Here 16 films that contain germanium are set out with their work function and mean nearest-neighbour distance. None of these figures is measured: each was computed with PBE in the unnamed code.

| crystal | crystal structure | film | work function (eV) | mean nearest-neighbour distance (Å) |
|---|---|---|---|---|
| LaGeSn(100) | I-4m2 | 8.7 Å | 3.07 | 2.845 |
| Al3Ge2(0001) | – | 12 Å, Ge at the surface | 4.17 | 2.840 |
| YAuGe(11-20) | P6_3mc | 8.9 Å | 3.83 | 2.689 |
| Ta3SiGe5(001) | C2 | 6.8 Å | 4.33 | 2.662 |
| Al3Ru5Ge2(110) | – | 11 Å, Ge at the surface | 4.66 | 2.594 |
| MoSiGe(110) | I4mm | 11.6 Å | 4.18 | 2.581 |
| TiSiGe(001) | C2/c | 10.9 Å | 3.92 | 2.567 |
| Ti3Ag2PdGe3(10-10) | – | 12 Å, Pd at the surface | 3.76 | 2.565 |
| SiGe2Pb(11-20) | R3m | 8.5 Å | 4.53 | 2.513 |
| Ru2SiGe(100) | P2_1 | 14.4 Å | 4.56 | 2.439 |
| MnFeGe4(100) | I422 | 8.9 Å | 4.50 | 2.429 |
| CoIrSiGe(100) | P2_1 | 18.8 Å | 4.61 | 2.384 |
| Cu2GeSe3(100) | Imm2 | 6.1 Å | 5.14 | 2.379 |
| CoNiGe2(010) | Pmn2_1 | 10.7 Å | 4.64 | 2.362 |
| NiGe(010) | Pnma | 8.7 Å | 4.63 | 2.338 |
| TiCo6Ge6(10-11) | P6/mmm | 3.8 Å | 4.60 | 2.317 |

Crystals with a larger mean nearest-neighbour distance tend, on the whole, to have a smaller work function. Compare Al3Ru5Ge2(110) with MnFeGe4(100): Al3Ru5Ge2(110) has the larger mean nearest-neighbour distance, 2.594 Å as against 2.429 Å, and yet its work function (4.66 eV) is larger than that of MnFeGe4(100) (4.50 eV). The mean nearest-neighbour distance hardly distinguishes LaGeSn(100) (2.845 Å) from Al3Ge2(0001) (2.840 Å), yet their work functions differ markedly, at 3.07 eV and 4.17 eV.